The table below lists 6 crystals that contain vanadium. For each crystal it gives the volume per atom and basal-plane product of resistivity and mean free path. All values were calculated with PBEsol in Quantum ESPRESSO.

<table>
<tr><th>crystal</th><th>structure</th><th>volume per atom (Å³)</th><th>basal-plane product of resistivity and mean free path (×10⁻¹⁶ Ω m²)</th></tr>
<tr><td>TiTaVC2</td><td>R3m</td><td>11.3</td><td>17.25</td></tr>
<tr><td>Nb2VN3</td><td>P-6m2</td><td>9.9</td><td>41.71</td></tr>
<tr><td>VMoC</td><td>I-4m2</td><td>11.6</td><td>8.70</td></tr>
<tr><td>VW2N3</td><td>P-6m2</td><td>9.5</td><td>7.46</td></tr>
<tr><td>ZrVN</td><td>P4/nmm</td><td>12.5</td><td>12.03</td></tr>
<tr><td>TiVN</td><td>P4/nmm</td><td>10.8</td><td>9.40</td></tr>
</table>

The volume per atom is largest for ZrVN. Its value is 12.5 Å³. The volume per atom is smallest for VW2N3. Its value is 9.5 Å³. The volume per atom and the basal-plane product of resistivity and mean free path do not follow each other in any clear way. Knowing one does not tell you the other in this table.